**Computed band gap and effective electron mass of crystals that contain copper**

Calculated values of band gap and effective electron mass follow for 7 crystals that contain copper. Method: PBE+U. Program: SIESTA 5.4.2. The crystal structures were relaxed beforehand with PBEsol. The mean atomic mass is not a calculated result. It follows from the formula.

```
crystal             band gap (eV)  electron mass (mₑ)  mean atomic mass (u)
CuAuRe2O8 (I-4)             1.180                0.95                    63
La4AlCuO8 (C2/m)            1.002                1.42                    55
ScIn2Cu3O6 (C2/m)           1.257                0.56                    47
ScInCu2O4 (P2/m)            1.523                0.58                    44
Cu2SeSO8 (Amm2)             0.516                0.83                    31
Al5CuO8 (Pmna)              1.101                0.37                    23
LiAl10CuO16 (P2/m)          1.334                0.38                    21
```

Sorting by effective electron mass roughly sorts by mean atomic mass too. A larger effective electron mass mostly means a higher mean atomic mass. The trend fails for Cu2SeSO8 and ScIn2Cu3O6. Of the two, Cu2SeSO8 has the larger effective electron mass, at 0.83 mₑ against 0.56 mₑ. Yet its mean atomic mass of 31 u is lower than the 47 u of ScIn2Cu3O6. The effective electron mass ranges from 0.37 mₑ for Al5CuO8 to 1.42 mₑ for La4AlCuO8.